Notes on mean nearest-neighbour distance and density of crystals that contain selenium

I used the chgnet package with CHGNet 0.3.0 to calculate the mean nearest-neighbour distance and density of the 13 crystals that contain selenium in this table.

```
crystal	structure	mean nearest-neighbour distance (Å)	density (g/cm³)
Pb4Te3Se	Pm-3m	3.25	7.82
Mg5Te3Se2	C2/m	2.78	4.47
Mg3TeSeS	P3m1	2.56	3.10
SnPb3Se4	Cmmm	3.08	7.46
MgCd5SeS5	P31m	2.54	4.34
CsSb2Se6	Fd-3m	2.89	4.61
MgZnSeS	P3m1	2.44	3.56
Al2Se3	R-3c	2.54	4.54
Mg2ScSe3F	P-6m2	2.58	4.36
NaCrSeS	R3m	2.59	3.92
Sc2SeC	R-3m	2.46	4.49
ZrHfSe4	P4/mmm	2.83	6.86
Sc2GeTe2Se2	Imm2	2.72	5.09
```

Of all entries, Pb4Te3Se comes out with the largest mean nearest-neighbour distance (3.25 Å). The smallest mean nearest-neighbour distance is that of MgZnSeS, at 2.44 Å. On the whole, the density is higher where the mean nearest-neighbour distance is larger. I note NaCrSeS against Sc2SeC as an exception: the mean nearest-neighbour distance is 2.59 Å vs. 2.46 Å, so the mean nearest-neighbour distance of NaCrSeS is larger, while its density, 3.92 g/cm³, is lower than the 4.49 g/cm³ I get for Sc2SeC.